## Band gaps across crystals of space group I-4m2

The numbers in this table are calculated, not measured: band gaps for 12 crystals of space group I-4m2, from HSE06 runs in VASP 6.6.1. Structures come from an earlier relaxation with r2SCAN. The column for mean atomic mass is just taken from the formula, no calculation involved. Calculations of this kind don't show whether all of these crystals can be made, and some exist only on paper.

| crystal | band gap (eV) | mean atomic mass (u) |
|---|---|---|
| In2CuAsSe2 | 0.480 | 88 |
| In5As4P | 0.532 | 90 |
| In2CuAsTe2 | 0.593 | 104 |
| In2CuAsS2 | 0.662 | 72 |
| Ga3In2As5 | 0.779 | 81 |
| Al3As2N | 0.993 | 41 |
| SiGe5 | 1.036 | 65 |
| Zn3TeS2 | 2.188 | 65 |
| Al2InAsP2 | 2.199 | 51 |
| Sc3Ge2N3O4 | 2.519 | 32 |
| HfSiGeSnO8 | 2.547 | 44 |
| MgZn4S5 | 3.538 | 45 |

There is a general tendency for a larger band gap to come with a lower mean atomic mass. Not every pair follows it. For Al2InAsP2 the band gap is 2.199 eV and for Al3As2N it is 0.993 eV, but the mean atomic mass of Al2InAsP2 (51 u) is higher than that of Al3As2N (41 u). Likewise for In2CuAsTe2 and In2CuAsSe2: with 0.593 eV against 0.480 eV, In2CuAsTe2 has the larger band gap, yet In2CuAsTe2 is the one whose mean atomic mass is higher (104 u vs. 88 u). The band gap runs from 0.480 eV for In2CuAsSe2 up to 3.538 eV for MgZn4S5.